**Calculated density and shear modulus of crystals that contain tellurium**

The table lists 10 crystals that contain tellurium with their density and shear modulus. We calculate all values with rVV10 in the unnamed plane-wave code.

| crystal | density (g/cm³) | shear modulus (GPa) |
|---|---|---|
| Mo4Te3Se3S2 (P3m1) | 6.60 | 28.29 |
| GeSnTe (P2_1/m) | 5.31 | 15.47 |
| SnTeS (P4_2mc) | 4.87 | 7.21 |
| PbBi2Te2S2 (R-3m) | 7.17 | 21.04 |
| GeSnTe2 (Pmc2_1) | 5.80 | 12.09 |
| Ge2Te (P2_1/m) | 5.17 | 18.38 |
| Ge2Sb2Te5 (P-3m1) | 6.00 | 25.06 |
| ZrTe2 (P6_3/mmc) | 5.99 | 11.72 |
| Zr3Te5Se (R3) | 5.97 | 19.21 |
| GeBi2Te4 (R-3m) | 7.00 | 21.72 |

SnTeS shows the lowest density, 4.87 g/cm³. PbBi2Te2S2 shows the highest, 7.17 g/cm³. As a rule, a higher density comes with a higher shear modulus. The rule is a tendency, not a law. An exception is ZrTe2 against Ge2Te. Its density is higher (5.99 g/cm³ against 5.17 g/cm³), yet its shear modulus is lower (11.72 GPa against 18.38 GPa).